Results for crystals of three elements: formation energies

For 13 crystals of three elements, the table gives the formation energies. These are calculated values, obtained with PBEsol in GPAW. The mean atomic mass is included for reference and follows from the formula, not from any calculation.

| crystal | mean atomic mass (u) | formation energy (eV/atom) |
|---|---|---|
| Cu3SbTe4 (Pmm2) | 103 | 0.02 |
| Ni2Pt4Ge3 (Amm2) | 124 | −0.34 |
| Hf4TeS7 (R3m) | 89 | −1.49 |
| In8Cu5Au3 (P-3m1) | 114 | −0.09 |
| ZrSnTe4 (P-4m2) | 120 | −0.33 |
| InAuPd2 (P-3m1) | 131 | −0.21 |
| LiCuSn (P6_3/mmc) | 63 | −0.25 |
| LaAgPb5 (P4/mmm) | 183 | −0.20 |
| NiCuSn2 (P3m1) | 90 | −0.20 |
| Mg3Mn2Ni (P4/mmm) | 40 | 0.25 |
| TaNb4N5 (Amm2) | 62 | −1.36 |
| Al2Pt9Ge (P-3m1) | 157 | −0.57 |
| CuGeSe3 (R3c) | 75 | −0.08 |

We see no clear trend linking the formation energy to the mean atomic mass in this set.